# Calculated elastic constant C44, elastic constant C33 and mean nearest-neighbour distance for crystals that contain gallium

I calculated the elastic constant C44, elastic constant C33 and mean nearest-neighbour distance of 10 crystals that contain gallium with GFN1-xTB in tblite 0.8.0, and the table below lists the results. The mean atomic mass is determined by the formula and is not a computed result. I cannot tell from these calculations whether every one of these crystals can be made. Some are known only on paper.

```json
[
  {"crystal": "Al3Ga2As2P3", "structure": "R3m", "C44 (GPa)": 30, "C33 (GPa)": 127, "mean nearest-neighbour distance (Å)": 2.411, "mean atomic mass (u)": 46},
  {"crystal": "AlGaIn2P4", "structure": "P-4m2", "C44 (GPa)": 39, "C33 (GPa)": 97, "mean nearest-neighbour distance (Å)": 2.447, "mean atomic mass (u)": 56},
  {"crystal": "Ga7As3P4", "structure": "R3m", "C44 (GPa)": 31, "C33 (GPa)": 124, "mean nearest-neighbour distance (Å)": 2.450, "mean atomic mass (u)": 60},
  {"crystal": "AlGa2P3", "structure": "I-4m2", "C44 (GPa)": 48, "C33 (GPa)": 104, "mean nearest-neighbour distance (Å)": 2.420, "mean atomic mass (u)": 43},
  {"crystal": "Al4Ga3As7", "structure": "R3m", "C44 (GPa)": 26, "C33 (GPa)": 112, "mean nearest-neighbour distance (Å)": 2.437, "mean atomic mass (u)": 60},
  {"crystal": "Ga7SbAs6", "structure": "I-4m2", "C44 (GPa)": 33, "C33 (GPa)": 83, "mean nearest-neighbour distance (Å)": 2.514, "mean atomic mass (u)": 76},
  {"crystal": "AlGa7As6N2", "structure": "R3", "C44 (GPa)": 36, "C33 (GPa)": 104, "mean nearest-neighbour distance (Å)": 2.223, "mean atomic mass (u)": 62},
  {"crystal": "AlGa3TlAs5", "structure": "R3m", "C44 (GPa)": 19, "C33 (GPa)": 95, "mean nearest-neighbour distance (Å)": 2.496, "mean atomic mass (u)": 82},
  {"crystal": "AlGa2In2P5", "structure": "I-4m2", "C44 (GPa)": 42, "C33 (GPa)": 102, "mean nearest-neighbour distance (Å)": 2.467, "mean atomic mass (u)": 55},
  {"crystal": "GaB3As2N2", "structure": "P3m1", "C44 (GPa)": 84, "C33 (GPa)": 379, "mean nearest-neighbour distance (Å)": 1.857, "mean atomic mass (u)": 35}
]
```

In this set the elastic constant C33 is lowest for Ga7SbAs6 (83 GPa) and highest for GaB3As2N2 (379 GPa). There is a tendency for the elastic constant C33 to be lower in crystals whose mean nearest-neighbour distance is larger, but it does not hold for every pair. Compare Ga7As3P4 with AlGa2P3: the first has the larger mean nearest-neighbour distance (2.450 Å against 2.420 Å) and still the higher elastic constant C33 (124 GPa against 104 GPa). For the 7 entries that contain aluminium, the mean elastic constant C33 comes to 106 GPa, compared with 195 GPa for all others.